Mean nearest-neighbour distance, band gap, surface energy and ionisation energy in a set of films that contain magnesium

The following table contains calculated values: the mean nearest-neighbour distance, band gap, surface energy and ionisation energy of 12 films that contain magnesium, obtained with PBE in Quantum ESPRESSO.

| crystal | crystal structure | film | mean nearest-neighbour distance (Å) | band gap (eV) | surface energy (J/m²) | ionisation energy (eV) |
|---|---|---|---|---|---|---|
| MgTe(10-10) | wurtzite | 12.0 Å | 2.76 | 2.4 | 0.3 | 5.81 |
| CsMgCl3(11-20) | P6_3/mmc | 11.2 Å | 2.70 | 4.6 | 0.1 | 6.76 |
| MgS(10-10) | P6_3mc | 7.0 Å | 2.40 | 2.8 | 0.6 | 6.62 |
| MgZnO2(110) | P4/mmm | 8.6 Å | 2.13 | 1.2 | 0.7 | 4.61 |
| MgPbO2(100) | P4/nmm | 9.6 Å | 2.10 | 1.4 | 0.5 | 4.97 |
| MgO(110) | rock salt | 10.5 Å | 2.07 | 2.0 | 2.2 | 4.65 |
| MgSb2O6(100) | P4_2/mnm | 7.1 Å | 1.98 | 1.7 | 1.1 | 8.15 |
| MgZn2CdO4(010) | Cm | 6.8 Å | 1.96 | 1.4 | 0.9 | 5.84 |
| MgGeN2(100) | Pna2_1 | 13.9 Å | 1.89 | 1.3 | 1.6 | 4.83 |
| MgTiCu2O4(010) | C2/m | 7.6 Å | 1.87 | 0.5 | 0.9 | 4.64 |
| MgSiO3(0001) | R-3 | 9.2 Å | 1.82 | 3.9 | 1.0 | 5.11 |
| MgSiN2(010) | Pna2_1 | 9.7 Å | 1.80 | 2.9 | 1.9 | 5.49 |

On the whole, the crystals with the higher surface energy are those with the smaller mean nearest-neighbour distance. Not every pair follows this pattern. For MgO(110) the surface energy is 2.2 J/m² and for MgTiCu2O4(010) it is 0.9 J/m², so MgO(110) has the higher surface energy, yet the mean nearest-neighbour distance of MgO(110), 2.07 Å, is larger than the 1.87 Å of MgTiCu2O4(010).